Formation energy and minimum direct gap for crystals of space group R3m

I calculated the formation energy and minimum direct gap for 10 crystals of space group R3m with r2SCAN, using VASP, and list the results below. The mean atomic mass column comes from the formula alone, not from the calculations.

| crystal | formation energy (eV/atom) | mean atomic mass (u) | minimum direct gap (eV) |
|---|---|---|---|
| BiSbS3 | 0.293 | 85.4 | 0.7 |
| Al4InSb5 | -0.241 | 83.2 | 1.2 |
| B5P3N2 | -0.315 | 17.5 | 1.4 |
| CuSiPS | -0.427 | 38.7 | 1.2 |
| ZnCdTe2 | -0.544 | 108.2 | 1.2 |
| Cd3Hg2Se2S3 | -0.546 | 99.3 | 0.2 |
| Zn6CdTe4Se3 | -0.639 | 89.4 | 0.6 |
| Zn2Cd3Se2S3 | -0.800 | 72.2 | 1.2 |
| AlB4N5 | -1.166 | 14.0 | 4.7 |
| Sc2O3 | -3.742 | 27.6 | 4.1 |

- I see a general tendency for the minimum direct gap to decrease as the mean atomic mass increases.
- ZnCdTe2 and BiSbS3 go against this: ZnCdTe2 has the higher mean atomic mass of the two (108.2 u against 85.4 u), yet its minimum direct gap is larger (1.2 eV against 0.7 eV).
- At the top end of minimum direct gap is AlB4N5 with 4.7 eV. At the bottom end is Cd3Hg2Se2S3 with 0.2 eV.